### Density of states near the Fermi level and Fermi velocity of crystals that contain aluminium

The density of states near the Fermi level and Fermi velocity shown here were obtained from SCAN calculations in GPAW 26.7.0 for 11 crystals that contain aluminium. The atomic positions and cell shapes came from an earlier relaxation with r2SCAN. The mean atomic mass in the table was not a result of the calculations but followed directly from the formula of each crystal.

```
crystal	structure	mean atomic mass (u)	DOS within 0.2 eV of the Fermi level (states/eV per atom)	mean Fermi velocity (×10⁵ m/s)
TiTaAlRu	P4mm	89	1.07	2.660
AlRu	CsCl type	64	0.76	5.816
BaAlSi	P-6m2	64	0.47	4.892
MnAl2	P4/mmm	36	0.42	5.382
Al2Pt	P4/mmm	83	0.39	8.501
Al2Rh	P4/mmm	52	0.39	7.755
ZnAl	Fd-3m	46	0.34	13.754
AlAg	R-3m	67	0.33	9.308
AlAu	R-3m	112	0.33	11.202
Li2AlRh	F-43m	36	0.31	8.250
AlPd	R-3m	67	0.26	10.158
```

Crystals with a higher density of states near the Fermi level tended to have a lower Fermi velocity. This did not hold for ZnAl and Li2AlRh. The density of states near the Fermi level of ZnAl was higher, 0.34 states/eV per atom against 0.31 states/eV per atom, yet its Fermi velocity was higher, 13.754 ×10⁵ m/s against 8.250 ×10⁵ m/s. TiTaAlRu had the highest density of states near the Fermi level of all the crystals, 1.07 states/eV per atom, whereas the density of states near the Fermi level of AlPd was the lowest, 0.26 states/eV per atom.